## Results for crystals that contain boron: mean nearest-neighbour distance and formation energy

Using the unnamed code with PBEsol, we calculated the mean nearest-neighbour distance and formation energy of 10 crystals that contain boron. The table summarizes the values.

| crystal | mean nearest-neighbour distance (Å) | formation energy (eV/atom) |
|---|---|---|
| Sc2GaB3Sb6 (P3m1) | 2.414 | 0.2102 |
| AlBSbAs (Pm) | 2.250 | 0.2006 |
| AlBSbAs (P1) | 2.233 | 0.1450 |
| Pt2B (P4/mmm) | 2.318 | -0.1056 |
| Sc4BN5 (C2/m) | 2.065 | -1.2765 |
| In2B3Sb5 (R3m) | 2.384 | 0.3874 |
| Th3B2C3 (P2/m) | 2.059 | -0.4356 |
| GaBP2 (Pmc2_1) | 2.070 | -0.2563 |
| Al2In2BAs5 (R3m) | 2.381 | -0.0675 |
| Ga3B2As5 (R3m) | 2.232 | -0.0126 |

The mean nearest-neighbour distance and the formation energy mostly move in the same direction. A crystal with a larger mean nearest-neighbour distance usually also has a higher formation energy. One exception: Pt2B has a larger mean nearest-neighbour distance than AlBSbAs (P1) (2.318 Å against 2.233 Å), while the formation energy of Pt2B is lower (-0.1056 eV/atom against 0.1450 eV/atom).

Al2In2BAs5 and AlBSbAs (Pm) likewise go against the tendency. With a mean nearest-neighbour distance of 2.381 Å, Al2In2BAs5 is above AlBSbAs (Pm) at 2.250 Å. Even so, the formation energy of Al2In2BAs5 is lower: -0.0675 eV/atom against 0.2006 eV/atom. Although Sc4BN5 and Th3B2C3 share almost the same mean nearest-neighbour distance (2.065 Å against 2.059 Å), the formation energy of Sc4BN5 is -1.2765 eV/atom and that of Th3B2C3 is -0.4356 eV/atom.